The effective electron mass and minimum direct gap below were calculated for 7 crystals of three elements with r2SCAN, using VASP 6.6.1. Structures were relaxed beforehand with PBEsol. Mean atomic masses are fixed by the formulas and need no calculation.

\begin{tabular}{lrrrr}
\hline
crystal & structure & electron mass (mₑ) & minimum direct gap (eV) & mean atomic mass (u) \\
\hline
KH2N & I-4 & 0.586 & 2.22 & 14 \\
Ge3PbSe4 & Cm & 0.161 & 0.39 & 93 \\
WMoO6 & P42\_12 & 0.243 & 0.75 & 47 \\
Cs2IF & P4/mbm & 0.389 & 3.80 & 103 \\
GaInO3 & R3c & 0.210 & 2.45 & 47 \\
GaAlN2 & C2/m & 0.331 & 3.01 & 31 \\
La4Y2O9 & C2/m & 1.223 & 4.39 & 58 \\
\hline
\end{tabular}

Crystals with a larger effective electron mass mostly have a larger minimum direct gap as well. KH2N and GaAlN2 break the pattern. The effective electron mass of KH2N is larger (0.586 mₑ against 0.331 mₑ), but its minimum direct gap is smaller (2.22 eV against 3.01 eV). The effective electron mass is largest for La4Y2O9, at 1.223 mₑ, and smallest for Ge3PbSe4, at 0.161 mₑ.